Sheets that contain silicon: band gap, ionisation energy and electron affinity

For 10 sheets that contain silicon, the band gap, ionisation energy and electron affinity were calculated with HSE06 in VASP and collected in the table below. The structures used here had first been relaxed with PBE.

| crystal | band gap (eV) | ionisation energy (eV) | electron affinity (eV) |
|---|---|---|---|
| SiSn2S6 | 2.14 | 7.254 | 5.11 |
| CrSiTeS2 | 1.68 | 5.948 | 4.26 |
| Si2GeP3 | 2.52 | 6.226 | 3.71 |
| SiP | 2.65 | 6.277 | 3.63 |
| SiAs | 2.39 | 5.860 | 3.46 |
| SiSe2 | 3.70 | 6.641 | 2.94 |
| SiSeS | 4.04 | 6.912 | 2.87 |
| SiS2 | 4.61 | 7.364 | 2.75 |
| GeSiC2 | 3.10 | 5.401 | 2.31 |
| SiC | 3.33 | 5.511 | 2.18 |

Of all entries, SiS2 had the largest band gap, at 4.61 eV, and CrSiTeS2 the smallest, at 1.68 eV. Where the band gap was larger, the electron affinity was mostly smaller. SiSe2 and GeSiC2 did not fit this. The band gap of SiSe2 was larger (3.70 eV against 3.10 eV), but its electron affinity, 2.94 eV, was larger than the 2.31 eV of GeSiC2.